The band gap and volume per atom of crystals that contain oxygen

For 10 crystals that contain oxygen, the table gives the band gap and volume per atom as calculated with LDA in VASP 6.6.1. The column of mean atomic mass is derived from the formula rather than calculated.

```
crystal                   band gap (eV)  mean atomic mass (u)  volume per atom (Å³)
LuScTa2O8 (I-4m2)                  3.91                  59.2                 13.14
Ba2ZrHfO6 (Fm-3m)                  3.27                  64.0                 14.22
NaLaZr2O6 (P4/mmm)                 3.10                  44.0                 13.47
GeO2 (I4_1/amd)                    2.64                  34.9                 10.26
SrCaTi2O6 (Imm2)                   2.17                  31.9                 11.15
BaCaSn2O6 (Pm)                     1.34                  51.1                 13.36
GeSnO2 (P4mm)                      0.35                  55.8                 14.81
NaWO3 (cubic perovskite)           0.00                  51.0                 11.50
TaNbP2O8 (I-4m2)                   0.00                  38.6                 10.40
HfTiV2O8 (Imm2)                    0.00                  38.0                 10.26
```

On the whole, the mean atomic mass rises with the volume per atom, though not in every case. The tendency does not hold for NaLaZr2O6 and LuScTa2O8: the volume per atom of NaLaZr2O6 is larger (13.47 Å³ against 13.14 Å³), but its mean atomic mass, 44.0 u, is lower than that of LuScTa2O8, 59.2 u. The comparison of SrCaTi2O6 with HfTiV2O8 runs counter to the tendency as well: a larger volume per atom, 11.15 Å³ as opposed to 10.26 Å³, goes with a mean atomic mass that is lower, 31.9 u as opposed to 38.0 u.

Whether every one of these crystals can be made is not settled by such calculations. Some exist only on paper.